For 10 crystals that contain copper, the table gives the Fermi velocities as calculated with PBE. The calculations were run in FLEUR. The crystal structures used here were relaxed beforehand with PBEsol. Unlike the other columns, the mean atomic mass needs no calculation, since it is fixed by the formula alone.

```
crystal            mean Fermi velocity (×10⁵ m/s)  mean atomic mass (u)
TaCuW2 (P4mm)                                 3.9                 153.0
CuW2 (fluorite)                               4.6                 143.7
Cu2AgAu (P3m1)                               10.8                 108.0
Ni2CuIr (Pmmm)                                2.1                  93.3
ZrCu (R-3m)                                   4.0                  77.4
Ni2CuSn (Heusler)                             6.2                  74.9
GaNi2Cu (Heusler)                             4.9                  62.7
CuSbS2 (R-3m)                                 4.7                  62.4
CoCu2 (CdI2 type)                             4.0                  62.0
TiVMnCu (P4mm)                                2.2                  54.3
```

In this table, the mean atomic mass and the Fermi velocity show no clear relation to each other. Of the crystals in the table, Cu2AgAu has the highest Fermi velocity, at 10.8 ×10⁵ m/s, and Ni2CuIr has the lowest, at 2.1 ×10⁵ m/s.